For 15 palladium-doped crystals we have calculated the density of states near the Fermi level and substitution energy with PBEsol, using Quantum ESPRESSO, and the results are collected in the following table.

```
crystal   crystal structure                      defect  DOS within 0.4 eV of the Fermi level (states/eV per atom)  substitution energy (eV)
TiCo2           cubic Laves  Pd-doped, cell of 24 atoms                                                        1.4                     0.446
Rh                      fcc  Pd-doped, cell of 27 atoms                                                        1.4                     0.310
Ti6AuIr                Pm-3  Pd-doped, cell of 32 atoms                                                        1.2                     0.102
AlNi6Cu              P4/mmm  Pd-doped, cell of 32 atoms                                                        1.1                     0.016
CoCu              NiAs type  Pd-doped, cell of 36 atoms                                                        1.0                    -0.093
YCo2Ge2              I4/mmm  Pd-doped, cell of 25 atoms                                                        0.7                    -0.178
YIr2            cubic Laves  Pd-doped, cell of 24 atoms                                                        0.7                    -0.003
Al4NiRu                R-3m  Pd-doped, cell of 24 atoms                                                        0.5                    -1.138
BaCu2As2             I4/mmm  Pd-doped, cell of 25 atoms                                                        0.4                    -0.555
Al6Cu2Ru              P-3m1  Pd-doped, cell of 36 atoms                                                        0.4                    -1.256
TiNiSi4                R-3m  Pd-doped, cell of 24 atoms                                                        0.4                     0.661
Au                      hcp  Pd-doped, cell of 36 atoms                                                        0.3                    -0.348
Pt2Si                I4/mmm  Pd-doped, cell of 24 atoms                                                        0.3                     0.083
Ag3Sn                  Pmmn  Pd-doped, cell of 32 atoms                                                        0.3                    -0.715
Al3Pt2                P-3m1  Pd-doped, cell of 30 atoms                                                        0.2                     0.495
```

It is useful to split the table. The 3 crystals that contain cobalt average 1.0 states/eV per atom in density of states near the Fermi level, while the others average 0.6 states/eV per atom. Between the substitution energy and the density of states near the Fermi level no clear relation can be seen in this table. All defects considered here are neutral. Their energies refer to exchange of atoms with the pure elements.